### Calculated energy above the bulk, layer spacing and ionisation energy of sheets that contain selenium

For 9 sheets that contain selenium I computed the energy above the bulk, layer spacing and ionisation energy with PBE+D3(BJ) in GPAW. The table gives the results.

```
crystal,form,energy above the bulk (J/m²),layer spacing (Å),ionisation energy (eV)
HfSn2SeS5,2 layers,0.3,5.9020,6.16
HfSeS,5 layers,0.4,5.9292,5.70
SnSe2,5 layers,0.4,6.0113,5.82
Hf2Se3S,2 layers,0.4,6.0533,5.58
WSe2,5 layers,0.6,6.4276,4.80
GaSe,2 layers,0.3,7.9589,5.46
GaInSe2,2 layers,0.3,8.1587,5.56
Bi2Se3,3 layers,0.4,9.5113,5.47
Bi4Te3Se3,2 layers,0.4,9.8635,5.23
```

- The highest ionisation energy I found is that of HfSn2SeS5 (6.16 eV). The lowest ionisation energy is that of WSe2 (4.80 eV).
- The ionisation energy and the layer spacing tend to run against each other: a higher ionisation energy mostly comes with a smaller layer spacing.
- An exception to this tendency: Bi2Se3 has an ionisation energy of 5.47 eV, above the 4.80 eV of WSe2, but its layer spacing (9.5113 Å) is larger than that of WSe2 (6.4276 Å).
- Hf2Se3S and GaInSe2 are almost equal in ionisation energy, at 5.58 eV and 5.56 eV. Their layer spacings, 6.0533 Å and 8.1587 Å, are clearly apart.
- The mean ionisation energy is 5.81 eV for the 3 crystals that contain sulfur and 5.39 eV for the remaining ones.